### A table of net spin moments per atom for crystals that contain rhodium

Below are the net spin moments per atom of 8 crystals that contain rhodium, obtained from r2SCAN calculations in VASP 6.6.1. All structures were first relaxed with PBE+U and then used for these calculations. The column of mean atomic mass is fixed by the composition and does not depend on the calculations.

| crystal | structure | net moment per atom (μB) | mean atomic mass (u) |
|---|---|---|---|
| Cr2RhP2O10 | P2_1/c | 0.33 | 28.59 |
| NaCrRhO4 | Imma | 0.00 | 34.56 |
| ZnCoRhO4 | P4_122 | 0.57 | 41.60 |
| MnAgRhF6 | P4_2nm | 0.00 | 42.19 |
| Sr2MnRhO6 | P-3m1 | 0.40 | 42.91 |
| Co2RhSbO6 | R3 | 0.00 | 43.85 |
| CsNiRhF6 | Imma | 0.00 | 45.39 |
| Ba3FeRhO6 | R-3c | 0.46 | 60.61 |

ZnCoRhO4 and MnAgRhF6 are almost alike in mean atomic mass, at 41.60 u and 42.19 u, while their values of net spin moment per atom, 0.57 μB and 0.00 μB, are well apart. Ranked by mean atomic mass, the crystals show no orderly sequence in net spin moment per atom.